We calculated mean nearest-neighbour distance, effective electron mass and band gap for 9 crystals that contain bromine with PBE+D3(BJ), using SIESTA 5.4.2. The table gives the results. Mean atomic masses are taken from the formulas, not from the calculations.

<table>
<tr><th>crystal</th><th>structure</th><th>mean atomic mass (u)</th><th>mean nearest-neighbour distance (Å)</th><th>electron mass (mₑ)</th><th>band gap (eV)</th></tr>
<tr><td>RbPbI2Br</td><td>Pmmm</td><td>125.3</td><td>3.252</td><td>0.241</td><td>2.01</td></tr>
<tr><td>CaBrCl</td><td>P2/m</td><td>51.8</td><td>2.786</td><td>0.800</td><td>4.65</td></tr>
<tr><td>Li5BrCl4</td><td>I4/mmm</td><td>25.6</td><td>2.502</td><td>0.381</td><td>6.07</td></tr>
<tr><td>NaLi3Br4</td><td>Pm-3m</td><td>45.4</td><td>2.779</td><td>0.330</td><td>4.89</td></tr>
<tr><td>Rb3BrCl2</td><td>P-6m2</td><td>67.9</td><td>3.333</td><td>0.415</td><td>4.42</td></tr>
<tr><td>CuAg2Br3</td><td>P-3m1</td><td>86.5</td><td>2.770</td><td>0.189</td><td>0.37</td></tr>
<tr><td>Cs3BrCl2</td><td>P-6m2</td><td>91.6</td><td>3.511</td><td>0.389</td><td>4.56</td></tr>
<tr><td>CuAgIBr</td><td>R3m</td><td>94.6</td><td>2.571</td><td>0.194</td><td>1.04</td></tr>
<tr><td>RbK5Br6</td><td>C2/m</td><td>63.4</td><td>3.268</td><td>0.374</td><td>4.51</td></tr>
</table>

Li5BrCl4 has the largest band gap in the table, 6.07 eV. The smallest band gap, 0.37 eV, belongs to CuAg2Br3. Where the mean atomic mass is higher, the band gap is mostly smaller. RbPbI2Br departs from this. Its mean atomic mass is higher than that of CuAg2Br3 (125.3 u against 86.5 u), yet its band gap is larger (2.01 eV against 0.37 eV). Separating the 4 crystals that contain chlorine gives a mean band gap of 4.92 eV for them and 2.56 eV for the rest.